Set: 8 crystals that contain oxygen. Quantities: minimum direct gaps. Source: PBE0 calculations in VASP 6.6.1. The input structures had been relaxed with PBE first. The mean atomic mass was not computed in these runs. It is set by the composition.

```
crystal     structure  mean atomic mass (u)  minimum direct gap (eV)
SnO2           P3_121                  50.2                      4.2
SnSiO4           Pnc2                  35.1                      4.7
MgO             Pm-3n                  20.2                      5.2
HfO2         I4_1/amd                  70.2                      7.1
ZrTiPb2O6        P4mm                  64.9                      4.9
SiO2           C222_1                  20.0                      8.1
HfSiO4             C2                  45.1                      6.9
AlGa2Cu3O6       C2/m                  37.8                      3.4
```

The mean atomic mass gives no useful guide to the minimum direct gap for these crystals. MgO and SiO2 nearly match in mean atomic mass (20.2 u, 20.0 u). In minimum direct gap they are well apart (5.2 eV, 8.1 eV).